We calculated the estimated Vickers hardness, elastic constant C11, maximum zone-centre phonon frequency without LO shift and mean nearest-neighbour distance of 7 crystals of two elements with PBE, using CP2K. The results are shown in the table below.

| crystal | structure | estimated Vickers hardness (GPa) | C11 (GPa) | max. phonon at Γ, no LO shift (cm⁻¹) | mean nearest-neighbour distance (Å) |
|---|---|---|---|---|---|
| InP | wurtzite | 5 | 103.46 | 315.08 | 2.58 |
| GaN | zinc blende | 15 | 249.81 | 517.43 | 1.98 |
| Sn3N4 | Fd-3m | 14 | 217.87 | 653.33 | 2.17 |
| Si5Sn | P3m1 | 8 | 149.80 | 483.74 | 2.40 |
| SiGe9 | R3m | 7 | 123.92 | 372.28 | 2.48 |
| SiSn | wurtzite | 6 | 110.89 | 336.32 | 2.63 |
| Si3Ge | P-4m2 | 9 | 168.55 | 483.09 | 2.39 |

Among these crystals, the elastic constant C11 is highest for GaN, where it reaches 249.81 GPa. It is lowest for InP, at 103.46 GPa. If we sort the crystals by elastic constant C11, they stand in exactly the same order as when we sort them by estimated Vickers hardness. There is no exception in this table. Taking the mean elastic constant C11 over the 4 crystals that contain silicon gives 138.29 GPa. For the remaining crystals, the mean is 190.38 GPa.